**Band gaps for a set of crystals that contain oxygen**

Listed below are 8 crystals that contain oxygen with their band gaps. The values were calculated in Elk at the PBEsol+U level. The crystal structures had been relaxed with PBEsol before these calculations. No calculation was needed for the mean atomic mass, which followed from the formula.

```
crystal           structure  mean atomic mass (u)  band gap (eV)
SrZrO3     cubic perovskite                    45            3.3
HfTiO4                P-4m2                    48            2.6
ZrTiGe2O6             Fm-3m                    38            1.7
ZnO               rock salt                    41            1.5
CaO               rock salt                    28            3.5
SrHfO3     cubic perovskite                    63            3.7
HfSnO4                P-4m2                    60            1.9
SrSnO3     cubic perovskite                    51            1.3
```

No clear relation between the band gap and the mean atomic mass was seen in this table.